# Calculated change in volume per atom and distance to the site's neighbours for aluminium-doped crystals

This page collects the calculated change in volume per atom and distance to the site's neighbours of 13 aluminium-doped crystals, obtained with PET-OMat-S+D3(BJ) in UPET.

```
crystal,crystal structure,defect,change in volume (%),mean distance to neighbours (Å)
ZnSn3O4,I4mm,"Al-doped, cell of 32 atoms",-0.3,1.8252
PtSnSe2S2,P2/m,"Al-doped, cell of 24 atoms",0.2,2.5292
SiGe5N8,Pm,"Al-doped, cell of 28 atoms",0.2,1.8424
Hg2SiO4,Fddd,"Al-doped, cell of 28 atoms",-0.8,1.7788
MgZnF4,Cmmm,"Al-doped, cell of 24 atoms",1.3,1.8577
ZnSnN2,R3m,"Al-doped, cell of 28 atoms",-3.0,1.9149
Cd2HgSeS2,P3m1,"Al-doped, cell of 24 atoms",-1.9,2.3804
WMoTe2S2,P-6m2,"Al-doped, cell of 24 atoms",0.0,2.4450
BaGeF6,R-3m,"Al-doped, +1.6% biaxial strain in the (0001) plane, cell of 32 atoms",-0.5,1.8332
Mg2ZnCdO4,P4mm,"Al-doped, cell of 32 atoms",1.2,1.9031
Mg4ZnO5,R-3m,"Al-doped, cell of 40 atoms",0.7,1.9676
YNbSi2O8,I-4,"Al-doped, cell of 24 atoms",1.3,1.7891
Y2Ge2O7,Fd-3m,"Al-doped, cell of 44 atoms",-0.2,1.9319
```

There is no clear link between distance to the site's neighbours and change in volume per atom here.